Point defects in crystals that contain nitrogen: gap between filled and empty levels and maximum atomic spin moment

We calculated the gap between filled and empty levels and maximum atomic spin moment of 8 point defects in crystals that contain nitrogen with LDA, using CP2K. The results are listed below. Structure relaxation was done separately, with HSE06, before these runs.

```
crystal,crystal structure,defect,gap between filled and empty levels (eV),max. spin moment of an atom (μB)
CN,Pnnm,"Ga-doped, cell of 64 atoms",0.0,0.3
AlN,wurtzite,"Mn-doped, cell of 72 atoms",0.1,3.7
ZnAlNO,Pca2_1,"C-doped, cell of 32 atoms",0.2,0.6
Mg2PN3,Cmc2_1,"Sb-doped, cell of 48 atoms",0.3,0.7
ZnCN2,I-42d,"Ga-doped, cell of 48 atoms",0.3,0.6
GaN,zinc blende,"Se-doped, cell of 32 atoms",0.3,0.4
MgSiN2,Pna2_1,6.25% Sb,0.4,0.7
ZnN6,C2,"N vacancy (site 8 of 8), cell of 41 atoms",0.7,0.4
```

In this table the gap between filled and empty levels and the maximum atomic spin moment show no clear relation. The maximum atomic spin moment ranges from 0.3 μB for Ga-doped CN to 3.7 μB for Mn-doped AlN.